Minimum direct gap and electron affinity of films that contain oxygen

Listed are 7 films that contain oxygen with their minimum direct gap and electron affinity, all computed at the PBEsol+U level in VASP 6.6.1. The structures used here are those relaxed with PBE.

```
crystal       crystal structure    film  minimum direct gap (eV)  electron affinity (eV)
MgZnO2(110)              P4/mmm   4.3 Å                     2.53                    3.38
TiSnO4(100)               I-4m2   5.8 Å                     2.31                    4.25
TiO2(001)              I4_1/amd  12.1 Å                     2.05                    4.46
TiWO4(001)               P2_1/c   9.9 Å                     0.60                    4.67
ZnSn2O5(001)               Cmcm  15.6 Å                     0.80                    5.87
TiSiO4(010)                Cmmm  12.7 Å                     1.59                    6.06
VAlO4(100)                I-4m2   5.5 Å                     1.27                    6.11
```

The minimum direct gap ranges from 0.60 eV for TiWO4(001) to 2.53 eV for MgZnO2(110). As a rule, the electron affinity is smaller where the minimum direct gap is larger. TiSiO4(010) is an exception: its minimum direct gap is larger than that of TiWO4(001) (1.59 eV against 0.60 eV), yet its electron affinity is larger (6.06 eV against 4.67 eV).